**Crystals of space group R-3m that contain selenium compared by density, volume per atom and formation energy**

Listed are 11 crystals of space group R-3m that contain selenium together with their density, volume per atom and formation energy. The values were calculated in VASP 6.6.1 with r2SCAN. The mean atomic mass in the table is not a result of the calculations but follows directly from the chemical formula.

| crystal | density (g/cm³) | mean atomic mass (u) | volume per atom (Å³) | formation energy (eV/atom) |
|---|---|---|---|---|
| Mo4Se3 | 8.30 | 89 | 17.7 | 0.0990 |
| AgBiSe2 | 7.94 | 119 | 24.8 | −0.3179 |
| GeSnSe2 | 5.90 | 87 | 24.6 | −0.2728 |
| Tl2CdSe2O6 | 6.86 | 70 | 17.1 | −1.0435 |
| GeSb2Se4 | 6.17 | 90 | 24.3 | 0.0155 |
| Pb5Te2Se3 | 8.04 | 153 | 31.6 | −0.6066 |
| CuBiSe2 | 7.97 | 108 | 22.4 | −0.2143 |
| Bi2Se3 | 7.87 | 131 | 27.6 | 0.0948 |
| NaAsSe2 | 4.62 | 64 | 23.0 | −0.5826 |
| Ge5Te2Se3 | 5.95 | 86 | 23.9 | −0.0727 |
| CsPt2Se3 | 7.27 | 127 | 28.9 | −0.7865 |

In general, a higher mean atomic mass goes together with a larger volume per atom in this set, although the relation is not strict. CuBiSe2 and GeSnSe2 illustrate that the relation is not strict: CuBiSe2 has the higher mean atomic mass of the two (108 u against 87 u), yet the smaller volume per atom (22.4 Å³ against 24.6 Å³). For Mo4Se3 and GeSb2Se4 the mean atomic mass is nearly identical (89 u and 90 u), while the volume per atom differs noticeably (17.7 Å³ and 24.3 Å³).